Each row of the table belongs to one of 13 point defects in crystals that contain oxygen and gives maximum atomic spin moment and maximum gap near the Fermi level, calculated with vdW-DF-cx in SIESTA 5.4.2. All structures come from an earlier relaxation with r2SCAN, a different method.

<table>
<tr><th>crystal</th><th>crystal structure</th><th>defect</th><th>max. spin moment of an atom (μB)</th><th>max. gap near the Fermi level (eV)</th></tr>
<tr><td>Ba3MgNb2O9</td><td>P-3m1</td><td>16.7% Ti</td><td>0.085</td><td>2.757</td></tr>
<tr><td>WSnO5</td><td>Pm</td><td>Ta-doped, cell of 28 atoms</td><td>0.163</td><td>1.734</td></tr>
<tr><td>CaH2CClO3</td><td>C2/m</td><td>Sc-doped, cell of 32 atoms</td><td>0.209</td><td>3.042</td></tr>
<tr><td>Y2O3</td><td>Ia-3</td><td>Pb-doped, cell of 40 atoms</td><td>0.221</td><td>2.872</td></tr>
<tr><td>Mg3ZnO4</td><td>Cmmm</td><td>Zn vacancy, cell of 31 atoms</td><td>0.229</td><td>3.796</td></tr>
<tr><td>MgZnO2</td><td>P3m1</td><td>Zn vacancy (site 3 of 3), cell of 47 atoms</td><td>0.263</td><td>2.606</td></tr>
<tr><td>CuPbAsO4</td><td>P-1</td><td>Cu-on-Pb antisite, cell of 28 atoms</td><td>0.390</td><td>2.025</td></tr>
<tr><td>SnSiO4</td><td>P2_1</td><td>Ta-doped, cell of 24 atoms</td><td>0.392</td><td>1.666</td></tr>
<tr><td>SrTiO3</td><td>cubic perovskite</td><td>Ti vacancy, cell of 34 atoms</td><td>0.398</td><td>2.161</td></tr>
<tr><td>MgGeO3</td><td>R-3</td><td>Au-doped, cell of 40 atoms</td><td>0.484</td><td>1.671</td></tr>
<tr><td>SnO2</td><td>I4_1/amd</td><td>P-doped, cell of 30 atoms</td><td>0.793</td><td>0.358</td></tr>
<tr><td>ZnSiO3</td><td>R-3</td><td>Fe-doped, cell of 40 atoms</td><td>1.684</td><td>0.836</td></tr>
<tr><td>BiFeO3</td><td>R3c</td><td>Cr-doped, cell of 30 atoms</td><td>3.703</td><td>0.577</td></tr>
</table>

The maximum atomic spin moment is largest for Cr-doped BiFeO3 (3.703 μB) and smallest for Ba3MgNb2O9 with 16.7% Ti (0.085 μB). In most cases, the maximum gap near the Fermi level is smaller where the maximum atomic spin moment is larger. Against the trend, the maximum gap near the Fermi level of the Zn vacancy in Mg3ZnO4 (3.796 eV) is larger than that of Ba3MgNb2O9 with 16.7% Ti (2.757 eV), even though the maximum atomic spin moment of the Zn vacancy in Mg3ZnO4 is larger, 0.229 μB against 0.085 μB.